## Density and effective hole mass for crystals that contain sulfur

The following 10 crystals that contain sulfur are listed with their density and effective hole mass, as calculated in VASP 6.6.1 with r2SCAN+D3(BJ).

```json
[
  {"crystal": "ZrSnSe2S2", "structure": "P3m1", "density (g/cm³)": 4.9, "hole mass (mₑ)": 0.35},
  {"crystal": "In4Sb4SeS3", "structure": "Cm", "density (g/cm³)": 4.9, "hole mass (mₑ)": 0.93},
  {"crystal": "Sn4Se3S5", "structure": "Pm", "density (g/cm³)": 5.0, "hole mass (mₑ)": 0.65},
  {"crystal": "In4Sb4Se3S", "structure": "Cm", "density (g/cm³)": 5.1, "hole mass (mₑ)": 0.83},
  {"crystal": "In3TeSeS", "structure": "Cm", "density (g/cm³)": 5.2, "hole mass (mₑ)": 0.29},
  {"crystal": "Sb4Se3S3", "structure": "P2_1/m", "density (g/cm³)": 5.2, "hole mass (mₑ)": 0.83},
  {"crystal": "InBi3S6", "structure": "R-3m", "density (g/cm³)": 6.2, "hole mass (mₑ)": 0.66},
  {"crystal": "Mo2Se3S", "structure": "Pmn2_1", "density (g/cm³)": 6.4, "hole mass (mₑ)": 0.86},
  {"crystal": "Bi3SbTe3SeS2", "structure": "Cm", "density (g/cm³)": 6.9, "hole mass (mₑ)": 0.16},
  {"crystal": "WSeS", "structure": "Cm", "density (g/cm³)": 8.5, "hole mass (mₑ)": 0.74}
]
```

In this table, effective hole mass does not follow density in any clear way.